Results for carbon-doped crystals: calculated maximum gap near the Fermi level and maximum atomic spin moment

Listed below are the maximum gap near the Fermi level and maximum atomic spin moment of 12 carbon-doped crystals, as obtained from calculations at the HSE06 level with VASP 6.6.1. The crystal structures used in these calculations had previously been relaxed with r2SCAN.

\begin{tabular}{lrrrr}
\hline
crystal & crystal structure & defect & max. gap near the Fermi level (eV) & max. spin moment of an atom (μB) \\
\hline
Al5GaN6 & P31m & C-doped, cell of 36 atoms & 4.0 & 0.32 \\
Cu2ZnSnS4 & I-4 & C-doped, cell of 32 atoms & 0.8 & 0.00 \\
Si2GeN4 & R3m & C-doped, cell of 28 atoms & 2.0 & 0.35 \\
ZnSe & wurtzite & C-doped, cell of 36 atoms & 1.9 & 0.50 \\
Sr6GaN5 & P6\_3/mcm & C-doped, cell of 24 atoms & 1.1 & 0.35 \\
Ta2O5 & Cmmm & C-doped, cell of 28 atoms & 2.1 & 0.74 \\
Zn3MoN4 & Pmn2\_1 & C-doped, cell of 32 atoms & 1.9 & 0.28 \\
ScAlN2 & P3m1 & C-doped, cell of 36 atoms & 2.2 & 0.40 \\
Ca2SnO4 & Pbam & C-doped, cell of 56 atoms & 2.6 & 0.81 \\
SrTiO3 & cubic perovskite & C-doped, cell of 40 atoms & 1.5 & 0.73 \\
ZnS & R3m & C-doped, cell of 40 atoms & 2.2 & 0.65 \\
NiO & rock salt & C-doped, cell of 32 atoms & 1.6 & 1.74 \\
\hline
\end{tabular}

Among the crystals in the table, C-doped NiO has the largest maximum atomic spin moment, at 1.74 μB, and C-doped Cu2ZnSnS4 has the smallest maximum atomic spin moment, at 0.00 μB. No consistent tendency in the maximum gap near the Fermi level can be read from the maximum atomic spin moment for this set of crystals. The 4 crystals that contain oxygen have a mean maximum atomic spin moment of 1.00 μB, compared with 0.36 μB for the remaining ones.